**Band gap and layer spacing computed for sheets that contain tellurium**

The table lists band gap and layer spacing for 11 sheets that contain tellurium, calculated with HSE06+D3 in VASP 6.6.1.

| crystal | form | band gap (eV) | layer spacing (Å) |
|---|---|---|---|
| YSiTe3 | 3 layers | 1.56 | 7.423 |
| As2Te2S | turned 180°, Te over S | 1.21 | 9.745 |
| SiSbTe3 | 2 layers | 1.28 | 7.289 |
| GeSbTe3 | 2 layers | 0.89 | 7.234 |
| Bi2Te3 | 3 layers | 0.90 | 10.686 |
| InGeTe3 | 2 layers | 1.47 | 7.293 |
| SiTe2 | 2 layers | 1.93 | 6.968 |
| ScSiTe3 | 2 layers | 1.28 | 7.319 |
| InSiTe3 | 3 layers | 1.18 | 7.264 |
| SiBiTe3 | 2 layers | 1.65 | 7.359 |
| Sn4TeS7 | 2 layers | 1.33 | 6.339 |

These entries show no clear dependence of the band gap on the layer spacing. Mean band gap: 1.48 eV for the 6 crystals that contain silicon, 1.16 eV for the rest. For GeSbTe3 the layer spacing is 7.234 Å and the band gap 0.89 eV, for SiBiTe3 they are 7.359 Å and 1.65 eV. Similar layer spacing, clearly different band gap. The band gap is largest for SiTe2 (1.93 eV) and smallest for GeSbTe3 (0.89 eV).